The table lists the bulk modulus and lattice parameter a of 13 crystals of space group P-43m that contain silicon, calculated with PET-OMat-S in UPET.

```
crystal        bulk modulus (GPa)   a (Å)
V3MnFe4Co4Si4                 225  5.6348
Mn4FeRh7Si4                   210  5.9354
V3Co4MoSi4                    195  5.4534
VCo4Mo3Si4                    191  5.5128
PdPtSi                        172  5.7330
Ti4NiPt3Si4                   160  5.8207
V4Ni4Si3Sn                    153  5.5767
Si3P4                          71  5.0868
Si3Ge5                         69  5.6372
TaSi3Ge4                       68  5.7095
Si3As4                         55  5.3673
Si3Sb4                         43  5.8525
Si3Bi4                         36  6.0976
```

At the two ends of the range in bulk modulus stand V3MnFe4Co4Si4, with 225 GPa, and Si3Bi4, with 36 GPa. Sorting by lattice parameter a gives no consistent order in bulk modulus.